# Volume per atom, minimum optical phonon frequency, minimum direct gap and maximum zone-centre phonon frequency without LO shift across a set of crystals that contain silicon

We start from 10 crystals that contain silicon. For each of them the table gives the volume per atom, minimum optical phonon frequency, minimum direct gap and maximum zone-centre phonon frequency without LO shift, calculated at the LDA level with CP2K.

\begin{tabular}{lrrrrr}
\hline
crystal & structure & volume per atom (Å³) & min. optical phonon at Γ (cm⁻¹) & minimum direct gap (eV) & max. phonon at Γ, no LO shift (cm⁻¹) \\
\hline
Si5Sn2Pb & P-42m & 24.498 & 59 & 0.177 & 433.23 \\
SiSe2 & P3\_121 & 23.993 & 34 & 1.495 & 435.09 \\
Si5GeSn2 & P-42m & 22.832 & 74 & 0.348 & 445.37 \\
Si3Ge5 & P-43m & 20.882 & 90 & 0.489 & 409.30 \\
TiSi2SnO8 & P-4m2 & 20.797 & -119 & 3.868 & 1164.55 \\
Si3Ge & R3m & 20.064 & 95 & 1.242 & 502.34 \\
Si5Ge & P2/m & 19.897 & 81 & 0.630 & 513.47 \\
Si7Ge & Pmm2 & 19.815 & 110 & 0.617 & 512.02 \\
Si3H & P-3m1 & 17.205 & 78 & 1.398 & 2164.82 \\
TiSiC2 & P6\_3mc & 11.271 & 79 & 1.120 & 814.33 \\
\hline
\end{tabular}

The volume per atom is largest for Si5Sn2Pb, at 24.498 Å³, and smallest for TiSiC2, at 11.271 Å³. Compare the maximum zone-centre phonon frequency without LO shift with the volume per atom: where the first is higher, the second is usually smaller. The tendency does not hold for TiSi2SnO8 and Si7Ge. The maximum zone-centre phonon frequency without LO shift of TiSi2SnO8 is higher, 1164.55 cm⁻¹ against 512.02 cm⁻¹, but its volume per atom, 20.797 Å³, is larger than that of Si7Ge, 19.815 Å³. The 3 crystals that contain tin have a mean volume per atom of 22.709 Å³, the others one of 19.018 Å³.

Negative values in the phonon table are how imaginary frequencies are written. If a structure has one, we conclude that it is not stable in this form.